### Crystals that contain sulfur and their calculated volume per atom and band gap

Calculations with VASP at the r2SCAN-L level yielded the volume per atom and band gap reported below for 15 crystals that contain sulfur.

| crystal | structure | volume per atom (Å³) | band gap (eV) |
|---|---|---|---|
| MgS | NiAs type | 17.335 | 3.906 |
| Mg2SeS | R-3m | 18.709 | 2.459 |
| MgCdS2 | P-3m1 | 19.055 | 1.763 |
| Al4TeS3 | Pm-3m | 19.403 | 0.000 |
| Cu3AsSe2S2 | Cmm2 | 20.145 | 0.000 |
| Mg2AlCuS4 | I-42m | 20.251 | 2.452 |
| Zn2AlAgS4 | I-42m | 20.445 | 2.169 |
| Ga2SiS | I-42d | 21.589 | 1.575 |
| MgS | R3m | 22.247 | 3.970 |
| MgS | P6_3mc | 22.259 | 3.959 |
| AlCd2AgS4 | I-42m | 23.385 | 1.565 |
| ScBiS2 | C2/c | 24.698 | 0.000 |
| Mg4CdSe3S2 | I-4m2 | 24.986 | 2.450 |
| Cd3TeS2 | P3m1 | 28.693 | 0.194 |
| Sr2SeS | R-3m | 28.918 | 2.562 |

The data do not reveal a clear dependence of the volume per atom on the band gap.